The table lists the volume per atom, density, formation energy and minimum direct gap of 11 crystals of four elements, calculated with PBEsol in GPAW 26.7.0.

| crystal | structure | volume per atom (Å³) | density (g/cm³) | formation energy (eV/atom) | minimum direct gap (eV) |
|---|---|---|---|---|---|
| K2Be2SbAs | P-6m2 | 24.6 | 3.3 | -0.279 | 0.65 |
| Zn2InAgSe4 | I-42m | 24.7 | 5.6 | -0.507 | 0.41 |
| Al4Cu4Se7S | Imm2 | 21.0 | 4.7 | -0.615 | 0.71 |
| MgZnHg2S4 | Pmm2 | 23.1 | 5.6 | -0.657 | 0.63 |
| NaAgBrCl | R3m | 22.7 | 4.5 | -1.072 | 2.20 |
| KLiZnS2 | I-4m2 | 20.0 | 2.9 | -1.148 | 2.51 |
| Cs2LiBiCl6 | P4/mmm | 30.8 | 3.7 | -1.608 | 1.30 |
| K3NaW2O6 | P-3 | 20.2 | 4.1 | -1.767 | 1.99 |
| Ca6As2Br3Cl3 | P4mm | 27.6 | 3.2 | -1.971 | 1.58 |
| GaInTl2F6 | Fm-3m | 17.5 | 6.7 | -2.049 | 1.99 |
| LuYAl2O6 | P-3m1 | 11.5 | 6.0 | -3.298 | 3.83 |

As a rule, a larger minimum direct gap goes with a lower formation energy, though not in every case. NaAgBrCl and Ca6As2Br3Cl3 run against this tendency. Although the minimum direct gap of NaAgBrCl is larger, 2.20 eV as against 1.58 eV, its formation energy (-1.072 eV/atom) is higher than that of Ca6As2Br3Cl3 (-1.971 eV/atom). In the same way, the formation energy of KLiZnS2 (-1.148 eV/atom) is higher than that of GaInTl2F6 (-2.049 eV/atom), even though KLiZnS2 has the larger minimum direct gap of the two (2.51 eV and 1.99 eV respectively). The minimum direct gap ranges from 0.41 eV for Zn2InAgSe4 to 3.83 eV for LuYAl2O6.